Collected here are the minimum optical phonon frequency, volume per atom and density of 11 crystals of space group F-43m that contain oxygen. None of the values is taken from experiment, since each was obtained in a PET-OMat-S calculation with UPET 0.3.1.

```
crystal,min. optical phonon at Γ (cm⁻¹),volume per atom (Å³),density (g/cm³)
ZnSO4,-123.3,20.2,2.212
RbClO4,-42.7,19.9,2.569
SrCaTiFeO6,-149.8,11.9,4.573
SrCaTaRuO6,-157.7,12.7,6.625
SrCaHfBiO6,-216.8,15.3,6.629
KEuHfCrO6,-146.2,12.6,6.799
KEuHfMoO6,-128.3,13.5,6.930
BaNbCrPbO6,-36.5,13.4,7.281
CsLaTaFeO6,-180.5,13.5,7.418
LaTlCdMoO6,-235.6,14.4,7.487
TaGePbBiO6,-236.5,15.5,8.188
```

Across this table, the volume per atom and the density show no clear relation to each other. Throughout, density is taken as the mean atomic mass over the volume per atom. When mass is given in u and volume in Å³, a factor of 1.6605 converts this ratio to g/cm³. The calculated volume per atom reaches its largest value for ZnSO4, namely 20.2 Å³, and its smallest for SrCaTiFeO6, namely 11.9 Å³. For the phonon frequencies tabulated below, a negative sign marks an imaginary frequency. Such a frequency signals that the structure, in the form used for the calculation, is not stable.